### Crystals that contain mercury: Fermi velocity, shear modulus and bulk modulus

Here we collect calculated Fermi velocity, shear modulus and bulk modulus for 6 crystals that contain mercury. The calculations used PBEsol and were run in VASP 6.6.1.

| crystal | structure | mean Fermi velocity (×10⁵ m/s) | shear modulus (GPa) | bulk modulus (GPa) |
|---|---|---|---|---|
| LuVHg | I4mm | 2.06 | 33.6 | 84.67 |
| YHg | R-3m | 4.99 | 23.6 | 61.66 |
| HgSe | rock salt | 6.90 | 22.4 | 73.05 |
| CdHgTeS | P4/mmm | 7.11 | 24.9 | 67.45 |
| Hg2Pd | P4/mmm | 8.08 | 27.2 | 87.72 |
| Hg2Pb | P6/mmm | 10.95 | 6.2 | 53.27 |

Hg2Pd has the highest bulk modulus in the table (87.72 GPa), and Hg2Pb the lowest (53.27 GPa). Crystals with a higher bulk modulus mostly have a higher shear modulus as well, though this is a tendency and not a strict rule. Compare HgSe with YHg. Although HgSe has the higher bulk modulus (73.05 GPa versus 61.66 GPa), its shear modulus of 22.4 GPa is lower than the 23.6 GPa of YHg.